# Calculated values of layer spacing, energy above the bulk and band gap for sheets that contain antimony

Using VASP, we computed the layer spacing, energy above the bulk and band gap of 8 sheets that contain antimony at the rev-vdW-DF2 level. The results are listed in the table.

```
crystal,form,layer spacing (Å),energy above the bulk (J/m²),band gap (eV)
GaSb3Te2Se4,2 layers,9.61,0.35,0.000
CrSbS3,3 layers,9.14,0.33,0.000
Sb2S3,3 layers,9.17,0.32,0.398
InSbTe3,2 layers,10.04,0.38,0.000
PbSb2Te4,2 layers,13.97,0.37,0.386
BiSb3Te2Se4,2 layers,9.79,0.34,0.483
Ge2BiSbS5,2 layers,15.55,0.30,0.557
CoSb2Te4,2 layers,13.44,0.40,0.000
```

A larger band gap is, for most of the crystals, accompanied by a lower energy above the bulk. For PbSb2Te4 and CrSbS3 the trend is reversed: PbSb2Te4 has the larger band gap of the two (0.386 eV against 0.000 eV), while its energy above the bulk is higher (0.37 J/m² against 0.33 J/m²).